Computed defect formation energy, outward shift of the neighbours, density of states near the Fermi level and maximum shift of a host atom of tungsten vacancies

For 6 tungsten vacancies, the defect formation energy, outward shift of the neighbours, density of states near the Fermi level and maximum shift of a host atom given here come from PBE+D3(BJ) calculations run in VASP 6.6.1.

| crystal | crystal structure | defect | defect formation energy (eV) | mean outward shift of neighbours (Å) | DOS within 0.4 eV of the Fermi level (states/eV per atom) | max. shift of a host atom (Å) |
|---|---|---|---|---|---|---|
| NbW3S8 | Pmm2 | W vacancy (site 1 of 3), cell of 23 atoms | 6.4 | 0.02 | 0.5 | 0.083 |
| TaWSe2S2 | P-6m2 | W vacancy, cell of 23 atoms | 6.0 | 0.06 | 0.7 | 0.095 |
| TaWSe3S | P3m1 | W vacancy, cell of 23 atoms | 5.2 | 0.02 | 0.7 | 0.119 |
| NbWSeS3 | P3m1 | W vacancy, cell of 23 atoms | 5.2 | 0.01 | 0.6 | 0.128 |
| NbWSe2S2 | P3m1 | W vacancy, cell of 23 atoms | 5.2 | 0.01 | 0.7 | 0.139 |
| WMoTe4 | P2_1/m | W vacancy, cell of 23 atoms | 1.8 | -0.01 | 0.5 | 0.441 |

The maximum shift of a host atom of the W vacancy in WMoTe4, 0.441 Å, is the largest maximum shift of a host atom listed, while that of the W vacancy in NbW3S8, 0.083 Å, is the smallest maximum shift of a host atom. The defect formation energy tends to run against the maximum shift of a host atom: a larger maximum shift of a host atom usually comes with a lower defect formation energy. The energies refer to neutral defects and to atoms taken from or returned to the pure elements.